Calculations with PET-OMAD-S in UPET supplied the change in volume per atom and distance to the site's neighbours shown here for 18 point defects in crystals that contain tin.

| crystal | crystal structure | defect | change in volume (%) | mean distance to neighbours (Å) |
|---|---|---|---|---|
| ZnSnAs2 | I-42d | P-doped, cell of 32 atoms | −0.757 | 2.4552 |
| CdSnBiP | R3m | Ga-doped, cell of 28 atoms | −1.754 | 2.2944 |
| Si2Sn | C2/m | 8.33% As | −0.754 | 2.5992 |
| LiScSn | half-Heusler | Pb-doped, cell of 24 atoms | 4.580 | 2.9549 |
| SiGeSn | P-3m1 | P-doped, cell of 24 atoms | −0.061 | 2.4559 |
| Sn | I4_1/amd | 3.12% Al | −1.034 | 2.9412 |
| BaSnO3 | cubic perovskite | Rb-doped, cell of 35 atoms | −0.259 | 2.9910 |
| Si2GeSn | P-4m2 | 12.5% Pb, +2.4% biaxial strain in the (001) plane | 0.374 | 2.6277 |
| Nb3Sn | Pm-3n | Hf-doped, cell of 32 atoms | 0.575 | 3.0794 |
| Ag3Au3Sn2 | P-6m2 | 16.7% Bi | 1.345 | 3.0330 |
| Ti2SnC | P6_3/mmc | 25% Ta | 1.201 | 2.1735 |
| Si5GeSn2 | Cm | 5% Al | 0.660 | 2.5031 |
| BaSn2PbO6 | Amm2 | 16.7% F | 10.526 | 2.3509 |
| SnPb3Te3Se | P4/mmm | P-doped, cell of 32 atoms | −0.991 | 2.9694 |
| CuSn | NiAs type | 25% In | −0.217 | 2.6821 |
| PtSn | NiAs type | 25% Ag | 3.031 | 2.8285 |
| Li5AlAgSn | R3m | Pb-doped, cell of 32 atoms | 3.515 | 3.0906 |
| Si5SnC6 | P3m1 | N-doped, cell of 48 atoms | −0.268 | 1.9512 |

Values of distance to the site's neighbours range from 1.9512 Å for N-doped Si5SnC6 up to 3.0906 Å for Pb-doped Li5AlAgSn. Between distance to the site's neighbours and change in volume per atom, the table shows no evident link. Of the entries, 5 contain silicon. Their mean distance to the site's neighbours is 2.4274 Å, against 2.7572 Å for the remainder. For Pb-doped LiScSn and P-doped SnPb3Te3Se, the distance to the site's neighbours hardly differs (2.9549 Å against 2.9694 Å), while the change in volume per atom does (4.580 % against −0.991 %).